### Status of the substitution energy, distance to the site's neighbours and change in volume per atom calculations for arsenic-doped crystals

Below are the substitution energy, distance to the site's neighbours and change in volume per atom for 6 arsenic-doped crystals. I obtained every value from PET-MAD-S 1.6 calculations run in UPET.

```
crystal    crystal structure                      defect  substitution energy (eV)  mean distance to neighbours (Å)  change in volume (%)
WN                   WC type  As-doped, cell of 36 atoms                     2.190                             2.40                   1.4
Si5Ge                     Cm  As-doped, cell of 36 atoms                    −0.044                             2.45                   0.2
Zn5Te3Se2              I-4m2  As-doped, cell of 30 atoms                     1.018                             2.39                  −1.5
CuRh2Se4              spinel  As-doped, cell of 28 atoms                     0.674                             2.44                  −0.3
C                    diamond  As-doped, cell of 54 atoms                     6.455                             1.76                   3.8
BN                  wurtzite  As-doped, cell of 72 atoms                     7.396                             1.74                   2.2
```

The substitution energy ranges from −0.044 eV for As-doped Si5Ge to 7.396 eV for As-doped BN. I see a general tendency for a larger distance to the site's neighbours to go with a lower substitution energy. The trend does not hold for As-doped WN and As-doped Zn5Te3Se2. Although the distance to the site's neighbours of As-doped WN is larger (2.40 Å compared with 2.39 Å), its substitution energy of 2.190 eV is higher than the 1.018 eV of As-doped Zn5Te3Se2.